**Computed density and band gap for a set of crystals that contain hydrogen**

Listed below are the density and band gap of 12 crystals that contain hydrogen, as obtained from calculations at the PBEsol level with the unnamed code.

```
crystal	density (g/cm³)	band gap (eV)
KB3H8 (Cmcm)	1.2	5.47
MgH8C2S2N2O4 (P2_1/c)	1.5	4.36
NaOH (P2_1)	2.3	3.63
H7C2SN (Cc)	1.2	3.60
NaOH (Cmcm)	2.1	2.99
H2CI2 (Fmm2)	4.1	2.64
NaH (CsCl type)	1.6	0.80
NbH2 (fluorite)	6.8	0.00
Lu2MgH6 (P-3m1)	7.6	0.00
In3HSe (Pm-3m)	6.5	0.00
SbH2 (fluorite)	5.8	0.00
NaHI (P4/nmm)	4.0	0.00
```

Of the crystals in the table, 3 contain oxygen. Their band gap averages 3.66 eV, against 1.39 eV for the others. An inverse relation between density and band gap is apparent. Crystals whose density is higher generally have a smaller band gap, though not in every case. One departure from the trend concerns NaOH (P2_1) and NaH. With 2.3 g/cm³ against 1.6 g/cm³, NaOH (P2_1) has the higher density, but its band gap (3.63 eV) is larger than that of NaH (0.80 eV).